### Computed effective electron mass, Debye temperature and elastic constant C11 across crystals of three elements

Below are 14 crystals of three elements with their effective electron mass, Debye temperature and elastic constant C11. Each value was computed in the unnamed plane-wave code at the PBEsol level.

```
crystal	structure	electron mass (mₑ)	elastic Debye temperature (K)	C11 (GPa)
ScCuSe2	I-42d	1.07	160.3	74.9
Ba5Br8Cl2	P4/n	0.68	161.6	48.4
CsSb4F13	I-4	1.83	168.9	27.9
GaAlSb2	P3m1	0.04	263.5	96.1
Mg4BeSe5	I-4	0.19	272.9	73.3
Be4CdTe5	I-4m2	0.38	276.6	102.9
GaIn5P6	P31m	0.06	309.2	118.5
Mg2Pt3O8	P6_3mc	1.33	379.6	297.6
GaInN2	P3m1	0.05	460.4	249.3
NaNbO3	R3c	0.85	493.6	210.4
La2Mn2O7	Fd-3m	1.18	548.8	286.4
SrTiO3	I4/mcm	0.59	636.1	319.9
ScAl3O6	R3	2.44	864.7	410.1
Si5PbN8	R-3m	0.29	887.4	534.2
```

The elastic constant C11 spans from 27.9 GPa for CsSb4F13 to 534.2 GPa for Si5PbN8. A higher Debye temperature usually goes with a higher elastic constant C11 in this table.

The trend fails for CsSb4F13 against ScCuSe2. Debye temperature: 168.9 K and 160.3 K. Elastic constant C11: 27.9 GPa and 74.9 GPa. The elastic constant C11 of CsSb4F13 is lower despite the higher Debye temperature. Split the table by whether the crystals contain oxygen. The 5 that do have a mean elastic constant C11 of 304.9 GPa. The others have 147.3 GPa.